This table covers 19 crystals that contain zirconium. The columns give elastic constant C13, Poisson's ratio and elastic constant C44, calculated with MACE-MPA-0 in MACE.

```
crystal	structure	C13 (GPa)	Poisson's ratio	C44 (GPa)
SrZrTeO2	P4/mmm	25.68	0.3239	12
ZrHgS3	R-3c	54.82	0.3476	24
KLaZrO4	P4/nmm	70.17	0.2956	35
Zr2GeSnO8	I-42m	126.82	0.3535	41
MgZrN2	P3m1	66.49	0.3102	41
ZrSi5Ge2C4	R3	65.24	0.3088	47
ZrHfMo2N4	P4/mmm	151.78	0.3558	53
MgZrO3	R-3	76.57	0.2882	64
Zr5Bi3P	P6_3/mcm	61.78	0.2414	70
Zr2Ta2PC2N	P4/mmm	100.99	0.2733	89
ZrZn2Al	P4/mmm	77.85	0.2338	90
ZrCo6Si6	P6/mmm	110.37	0.2772	91
Zr2CO	P4/mmm	141.33	0.3015	93
Zr3MoN4	P-6m2	137.04	0.2699	111
ZrHf2VN4	P3m1	131.82	0.2628	111
ZrHf5N6	P-6m2	145.31	0.2622	126
ZrHf3CN3	I4mm	144.99	0.2541	146
Zr2Ti2CN3	R-3m	172.03	0.2535	165
Zr3NbC2N2	R-3m	192.20	0.2592	182
```

Where the elastic constant C44 is higher, the Poisson's ratio is mostly lower. Zr3MoN4 does not follow this. Its elastic constant C44 is higher than that of Zr5Bi3P, 111 GPa against 70 GPa. Yet its Poisson's ratio is higher: 0.2699 against 0.2414. A further exception follows. ZrHf5N6 has a higher elastic constant C44 than ZrZn2Al (126 GPa against 90 GPa). Its Poisson's ratio is higher (0.2622 against 0.2338). 5 crystals contain oxygen. Their mean Poisson's ratio is 0.3125. For the others it is 0.2793. ZrHfMo2N4 has the highest Poisson's ratio in the table, 0.3558. The lowest Poisson's ratio belongs to ZrZn2Al, with 0.2338.

Whether all these crystals can be made is not shown by this kind of calculation. Some are known only on paper.